For 7 crystals that contain zinc I ran LDA calculations in PySCF. The table shows the resulting band gaps. Before these calculations, the geometries had already been relaxed with r2SCAN. The mean atomic mass in the table is taken from the formula and is not a calculation result.

| crystal | structure | band gap (eV) | mean atomic mass (u) |
|---|---|---|---|
| ZnSiP2 | P-4m2 | 0.7 | 38.85 |
| ZnO | CsCl type | 0.0 | 40.69 |
| ZnS | rock salt | 0.0 | 48.72 |
| ZnSnN2 | Pna2_1 | 0.4 | 53.03 |
| Zn2TeSe | P3m1 | 0.3 | 84.33 |
| ZnTe | wurtzite | 1.0 | 96.49 |
| ZnSnSb2 | I-42d | 0.0 | 106.90 |

In this set, the band gap and the mean atomic mass don't seem to be connected in any obvious way.